Calculations with PBEsol in the unnamed plane-wave code gave the volume per atom and net spin moment per atom listed here for 12 crystals of space group I4/mmm. The mean atomic mass came from the formula, not from the calculations.

| crystal | volume per atom (Å³) | mean atomic mass (u) | net moment per atom (μB) |
|---|---|---|---|
| SrVBi2 | 28.956 | 139.13 | 0.726 |
| HoRu2Ge2 | 17.389 | 102.47 | 0.741 |
| La2Mn2Se2O3 | 17.112 | 65.96 | 0.000 |
| Ba2CoCu2S2O2 | 16.311 | 61.87 | 0.214 |
| EuFe2As2 | 16.012 | 82.70 | 1.368 |
| CoCu2 | 11.026 | 62.01 | 0.526 |
| Fe2CoNi2 | 10.662 | 57.60 | 1.495 |
| FeCo8 | 10.524 | 58.59 | 1.717 |
| CoNi8 | 10.384 | 58.72 | 0.748 |
| Nb4VN5 | 10.171 | 49.26 | 0.100 |
| Hf2Cr3N5 | 9.950 | 58.30 | 0.746 |
| MnN | 8.500 | 34.47 | 0.000 |

Crystals with a larger volume per atom mostly had a higher mean atomic mass as well. This did not hold for Fe2CoNi2 and CoNi8. Fe2CoNi2 had a larger volume per atom (10.662 Å³, against 10.384 Å³ for CoNi8), and yet its mean atomic mass was lower: 57.60 u against 58.72 u. For the crystals that contain nitrogen, 3 in all, the mean volume per atom came to 9.540 Å³. The others averaged 15.375 Å³. Of all entries, the volume per atom was largest for SrVBi2 (28.956 Å³) and smallest for MnN (8.500 Å³).